For 10 crystals of space group I-42m, the formation energy, band gap and density were calculated with WC using SIESTA 5.4.2 and are given below.

```json
[
  {"crystal": "BaSrZr2O6", "formation energy (eV/atom)": -3.5206, "band gap (eV)": 3.4, "density (g/cm³)": 5.9},
  {"crystal": "SrZr2PbO6", "formation energy (eV/atom)": -3.0745, "band gap (eV)": 3.3, "density (g/cm³)": 6.8},
  {"crystal": "Au2HgSiTe4", "formation energy (eV/atom)": 0.0806, "band gap (eV)": 0.0, "density (g/cm³)": 7.6},
  {"crystal": "Cu2HgSnS4", "formation energy (eV/atom)": -0.3555, "band gap (eV)": 0.0, "density (g/cm³)": 5.6},
  {"crystal": "Cu2HgSiSe4", "formation energy (eV/atom)": -0.2417, "band gap (eV)": 0.0, "density (g/cm³)": 6.3},
  {"crystal": "NiCu2SnS4", "formation energy (eV/atom)": -0.3302, "band gap (eV)": 0.0, "density (g/cm³)": 4.8},
  {"crystal": "LiScRu2O6", "formation energy (eV/atom)": -1.7254, "band gap (eV)": 0.0, "density (g/cm³)": 5.4},
  {"crystal": "NaScRu2O6", "formation energy (eV/atom)": -1.7359, "band gap (eV)": 0.0, "density (g/cm³)": 5.6},
  {"crystal": "KScRu2O6", "formation energy (eV/atom)": -1.7415, "band gap (eV)": 0.0, "density (g/cm³)": 5.6},
  {"crystal": "RbScRu2O6", "formation energy (eV/atom)": -1.6901, "band gap (eV)": 0.0, "density (g/cm³)": 6.2}
]
```

Crystals with a larger band gap mostly have a lower formation energy. Of the crystals in the table, 6 contain oxygen. Their mean formation energy is -2.2480 eV/atom, while the others average -0.2117 eV/atom.

The formation energy neither rises nor falls consistently down the group in the series LiScRu2O6 -1.7254 eV/atom, NaScRu2O6 -1.7359 eV/atom, KScRu2O6 -1.7415 eV/atom, RbScRu2O6 -1.6901 eV/atom. The formation energy ranges from -3.5206 eV/atom for BaSrZr2O6 to 0.0806 eV/atom for Au2HgSiTe4.